**Calculated volume per atom and density for crystals that contain silicon**

For 8 crystals that contain silicon, volume per atom and density were computed with PET-OMAD-S, using UPET, and are collected below. The mean atomic mass follows from the formula alone and is not an output of the runs.

| crystal | structure | volume per atom (Å³) | mean atomic mass (u) | density (g/cm³) |
|---|---|---|---|---|
| Si3C | Pmma | 15.43 | 24.07 | 2.590 |
| Si7Ge | R3 | 18.26 | 33.65 | 3.060 |
| SiS2 | Pa-3 | 15.38 | 30.74 | 3.318 |
| SiO2 | I4_1/amd | 8.63 | 20.03 | 3.856 |
| SiSn | R-3m | 26.50 | 73.40 | 4.599 |
| Y2Al2SiGe | Amm2 | 19.47 | 55.42 | 4.727 |
| Fe2Si3 | P-4c2 | 11.67 | 39.19 | 5.576 |
| BaScIr6Si4 | P6/mmm | 16.32 | 120.66 | 12.274 |

At the top of the range sits SiSn, with a volume per atom of 26.50 Å³. SiO2 is at the bottom with 8.63 Å³. Sorting by mean atomic mass roughly sorts by volume per atom as well, with a higher mean atomic mass usually meaning a larger volume per atom. An exception is Fe2Si3 against Si3C. Its mean atomic mass is higher (39.19 u against 24.07 u), yet its volume per atom is smaller (11.67 Å³ against 15.43 Å³). A further pair goes against the trend as well. Compared with Y2Al2SiGe, BaScIr6Si4 has the higher mean atomic mass, 120.66 u against 55.42 u, but its volume per atom, at 16.32 Å³, is smaller than the 19.47 Å³ of Y2Al2SiGe.